**Sulfur-doped crystals that contain nitrogen: substitution energy, distance to the site's neighbours and change in volume per atom**

Listed below are 16 sulfur-doped crystals that contain nitrogen with their substitution energy, distance to the site's neighbours and change in volume per atom, all calculated in SevenNet with SevenNet-l3i5.

| crystal | crystal structure | defect | substitution energy (eV) | mean distance to neighbours (Å) | change in volume (%) |
|---|---|---|---|---|---|
| In3As2N | P3m1 | S-doped, cell of 24 atoms | -2.61 | 2.7641 | 6.982 |
| In2AsN | P3m1 | S-doped, cell of 36 atoms | -2.05 | 2.6905 | 3.566 |
| SrMg2N2 | P-3m1 | S-doped, cell of 30 atoms | -1.20 | 2.5125 | 4.136 |
| GaIn3N4 | P3m1 | S-doped, cell of 32 atoms | -0.31 | 2.4567 | 3.213 |
| AlGa2In3N6 | Cm | S-doped, cell of 36 atoms | 0.04 | 2.3374 | 2.997 |
| InAlN2 | R3m | S-doped, cell of 28 atoms | 0.65 | 2.3619 | 3.484 |
| Zr4C3N | R-3m | S-doped, cell of 32 atoms | 1.17 | 2.5172 | 2.701 |
| Sc3AlN4 | Cmmm | S-doped, cell of 32 atoms | 1.18 | 2.4035 | 3.773 |
| TaNbN2 | P-6m2 | S-doped, cell of 48 atoms | 1.54 | 2.3851 | 1.418 |
| Zr3Hf2NbN6 | P2/m | S-doped, cell of 24 atoms | 1.65 | 2.4587 | 3.444 |
| Nb2N | P-31m | S-doped, cell of 27 atoms | 1.74 | 2.3504 | 3.315 |
| Ge3N4 | I-43d | S-doped, cell of 28 atoms | 1.74 | 2.2468 | 5.751 |
| Ti3CN2 | P-3m1 | S-doped, cell of 24 atoms | 1.98 | 2.3002 | 3.508 |
| ZrHf2Ta3N6 | P3m1 | S-doped, cell of 48 atoms | 2.04 | 2.4148 | 1.517 |
| Si2GeN4 | Imma | S-doped, cell of 28 atoms | 3.05 | 2.2262 | 5.130 |
| Si3N4 | P6_3/m | S-doped, cell of 28 atoms | 3.62 | 2.1117 | 4.028 |

At 6.982 %, the change in volume per atom of S-doped In3As2N is the largest in the table. That of S-doped TaNbN2, at 1.418 %, is the smallest. The change in volume per atom and the distance to the site's neighbours vary here without a clear connection. For the 3 crystals that contain zirconium, the mean change in volume per atom comes to 2.554 %. For the others it comes to 3.946 %. All defects are treated as neutral. Their energies refer to atoms exchanged with the pure elements.